**Interlayer binding energy and mean nearest-neighbour distance for sheets that contain sulfur**

The interlayer binding energy and mean nearest-neighbour distance given below for 8 sheets that contain sulfur were obtained from PBE+D3(BJ) calculations performed with GPAW.

| crystal | form | binding energy of the two layers (J/m²) | mean nearest-neighbour distance (Å) |
|---|---|---|---|
| B2TeS2 | turned 180°, S over B | 0.412 | 2.04 |
| Al2CuS4 | parallel, S over Cu | 0.780 | 2.26 |
| SiSeS | parallel, Se over S | 0.235 | 2.37 |
| WS2 | turned 180°, S over S | 0.364 | 2.41 |
| Ga2SeS | parallel, Se over S | 0.192 | 2.42 |
| MoTeS | parallel, S over Mo | 0.596 | 2.52 |
| HfS2 | parallel, S over S | 0.259 | 2.54 |
| HfTeS | turned 180°, S over Hf | 0.407 | 2.67 |

The values of mean nearest-neighbour distance span the interval between 2.04 Å, for B2TeS2, and 2.67 Å, for HfTeS. We find no consistent trend linking the interlayer binding energy to the mean nearest-neighbour distance among the entries listed. MoTeS (2.52 Å) and HfS2 (2.54 Å) differ little in mean nearest-neighbour distance. Their interlayer binding energies, 0.596 J/m² and 0.259 J/m², are however clearly distinct.